The table below lists the density, mean nearest-neighbour distance, band gap and shear modulus of 16 crystals that contain bromine, all calculated with WC in SIESTA 5.4.2.

\begin{tabular}{lrrrr}
\hline
crystal & density (g/cm³) & mean nearest-neighbour distance (Å) & band gap (eV) & shear modulus (GPa) \\
\hline
SrCaPBr (P4/mmm) & 3.572 & 2.933 & 0.0 & 28 \\
Sr2AsBr (R-3m) & 4.269 & 3.112 & 1.4 & 19 \\
Na3BrCl2 (Immm) & 2.557 & 2.828 & 4.5 & 14 \\
LiAg2Br3 (Cmmm) & 5.634 & 2.810 & 0.9 & 13 \\
Cs2AgAsBr6 (Fm-3m) & 4.821 & 2.910 & 0.6 & 13 \\
Cs2BrCl (Heusler) & 4.451 & 3.588 & 4.9 & 12 \\
Cs2InAgBr6 (Fm-3m) & 4.886 & 2.947 & 0.0 & 12 \\
CsBr (CsCl type) & 4.696 & 3.656 & 4.7 & 11 \\
Cs2AgBiBr6 (Fm-3m) & 4.978 & 3.012 & 1.1 & 10 \\
CsPbBr2Cl (P4/mmm) & 4.523 & 3.122 & 1.5 & 10 \\
Cs2AuBiBr6 (P4/mmm) & 5.268 & 3.001 & 0.0 & 9 \\
Tl2BrCl (R-3m) & 6.476 & 3.201 & 2.0 & 8 \\
Cs2IBr (Heusler) & 4.701 & 3.785 & 4.2 & 7 \\
CsBr (rock salt) & 3.819 & 3.590 & 4.6 & 7 \\
In2BrCl (R-3m) & 4.394 & 3.168 & 1.0 & 6 \\
CsBr (P6\_3/mmc) & 3.119 & 3.502 & 4.6 & 2 \\
\hline
\end{tabular}

Crystals with a higher shear modulus mostly had a smaller mean nearest-neighbour distance. The tendency did not hold for CsBr (CsCl type) and In2BrCl. Although the shear modulus of CsBr (CsCl type) was higher (11 GPa, compared with 6 GPa), its mean nearest-neighbour distance came out larger (3.656 Å, compared with 3.168 Å). Among the crystals in the table, 10 contain caesium. Their mean shear modulus came to 9 GPa, while the remaining crystals averaged 15 GPa.